# Computed band gap and effective hole mass for crystals that contain arsenic

The following table gives the band gap and effective hole mass of 10 crystals that contain arsenic, as calculated with rev-vdW-DF2 in CP2K 2026.2. These calculations were performed on structures relaxed in advance with PBE. Unlike the other columns, the mean atomic mass was derived from the formula of each crystal rather than calculated.

\begin{tabular}{lrrrr}
\hline
crystal & structure & mean atomic mass (u) & band gap (eV) & hole mass (mₑ) \\
\hline
Al2Ga2As3N & C2 & 54 & 0.31 & 0.110 \\
Al12SbAsP10 & Amm2 & 35 & 0.97 & 0.399 \\
SiSbAsO7 & P6\_3 & 34 & 2.14 & 2.864 \\
Ga3As2P & Cm & 65 & 0.40 & 0.081 \\
Y3ZnTlAs4 & P-43m & 93 & 0.93 & 0.786 \\
K2TiAs2 & Ibam & 55 & 0.31 & 0.332 \\
Al3GaAs3N & Cm & 49 & 0.55 & 0.216 \\
Y3ZnTlAs3P & R3m & 88 & 0.92 & 0.804 \\
CdPb2As2 & Cmc2\_1 & 135 & 0.40 & 0.248 \\
Y3ZnTlAsP3 & R3m & 78 & 0.92 & 0.824 \\
\hline
\end{tabular}

- Crystals with a larger effective hole mass generally also had a larger band gap.
- This did not hold for Y3ZnTlAsP3 and Al12SbAsP10. The effective hole mass of Y3ZnTlAsP3, 0.824 mₑ, exceeded that of Al12SbAsP10, 0.399 mₑ, but the band gap of Y3ZnTlAsP3 was smaller, at 0.92 eV against 0.97 eV.
- The tendency was also broken by K2TiAs2, whose effective hole mass of 0.332 mₑ was larger than the 0.081 mₑ of Ga3As2P, even though its band gap was smaller, at 0.31 eV compared with 0.40 eV for Ga3As2P.
- The effective hole mass was largest for SiSbAsO7, at 2.864 mₑ, and smallest for Ga3As2P, at 0.081 mₑ.
- A mean effective hole mass of 0.136 mₑ was found for the 3 crystals that contain gallium, and one of 0.894 mₑ for the rest.